Calculated density of states near the Fermi level and mean nearest-neighbour distance for films that contain platinum

Using SIESTA with WC, the density of states near the Fermi level and mean nearest-neighbour distance were calculated for 11 films that contain platinum. The table shows the results.

<table>
<tr><th>crystal</th><th>crystal structure</th><th>film</th><th>DOS within 0.2 eV of the Fermi level (states/eV per atom)</th><th>mean nearest-neighbour distance (Å)</th></tr>
<tr><td>NiPtSi2(010)</td><td>Pmn2_1</td><td>10.8 Å</td><td>0.3</td><td>2.34</td></tr>
<tr><td>Cu4Pt(001)</td><td>–</td><td>13 Å, Cu at the surface</td><td>0.4</td><td>2.50</td></tr>
<tr><td>Cu3AgPt(001)</td><td>–</td><td>13 Å, Ag at the surface</td><td>0.4</td><td>2.56</td></tr>
<tr><td>PdPtSiGe(100)</td><td>Pmn2_1</td><td>7.2 Å</td><td>0.4</td><td>2.42</td></tr>
<tr><td>Cu3AuPt(001)</td><td>–</td><td>13 Å, Au at the surface</td><td>0.4</td><td>2.56</td></tr>
<tr><td>PtSn2(111)</td><td>fluorite</td><td>14.9 Å</td><td>0.5</td><td>2.79</td></tr>
<tr><td>MnFePt2(110)</td><td>–</td><td>8 Å, Mn at the surface</td><td>0.8</td><td>2.65</td></tr>
<tr><td>FePt(110)</td><td>–</td><td>8 Å, Fe at the surface</td><td>1.1</td><td>2.62</td></tr>
<tr><td>FeCoPt2(110)</td><td>–</td><td>8 Å, Co at the surface</td><td>1.1</td><td>2.54</td></tr>
<tr><td>FePt2Ru(110)</td><td>–</td><td>8 Å, Ru at the surface</td><td>1.5</td><td>2.60</td></tr>
<tr><td>PdPtRh2(110)</td><td>–</td><td>8 Å, Pt at the surface</td><td>2.0</td><td>2.67</td></tr>
</table>

For the density of states near the Fermi level, the extremes are PdPtRh2(110) at 2.0 states/eV per atom and NiPtSi2(010) at 0.3 states/eV per atom. On the whole, the mean nearest-neighbour distance is larger where the density of states near the Fermi level is higher. FePt2Ru(110) goes against this tendency. Its density of states near the Fermi level is higher than that of PtSn2(111) (1.5 states/eV per atom against 0.5 states/eV per atom), yet its mean nearest-neighbour distance, 2.60 Å, is smaller than the 2.79 Å of PtSn2(111).